A comparison of formation energy and mean nearest-neighbour distance across crystals that contain yttrium

The formation energy and mean nearest-neighbour distance shown below were computed for 10 crystals that contain yttrium using SevenNet-0 in SevenNet. Unlike the other columns, the mean atomic mass is fixed by the formula and needs no calculation.

```
crystal   structure  formation energy (eV/atom)  mean atomic mass (u)  mean nearest-neighbour distance (Å)
Lu3YO6           R3                     -3.5931                  71.0                                2.207
Y2Ge2O7       Fd-3m                     -2.6315                  39.6                                2.002
YScO3           R3c                     -3.5680                  36.4                                2.113
YCu            Pnma                     -0.2711                  76.2                                2.776
YAg3          Fm-3m                     -0.2452                 103.1                                3.012
Y3ScO6           R3                     -3.5439                  40.8                                2.187
LaYSc2O6     P4/mmm                     -3.2431                  41.4                                2.192
Y4N3F3         P2/m                     -2.4305                  45.5                                2.281
YIn3O6           Pm                     -2.0029                  52.9                                2.199
Y5Sn3      P6_3/mcm                     -0.7764                 100.1                                3.125
```

Crystals with a higher mean atomic mass tend to have a higher formation energy as well. Not every pair follows this pattern. Although Lu3YO6 has a higher mean atomic mass than Y2Ge2O7, 71.0 u versus 39.6 u, its formation energy of -3.5931 eV/atom is lower than that of Y2Ge2O7, which is -2.6315 eV/atom. The highest formation energy in the table belongs to YAg3 (-0.2452 eV/atom), and the lowest to Lu3YO6 (-3.5931 eV/atom).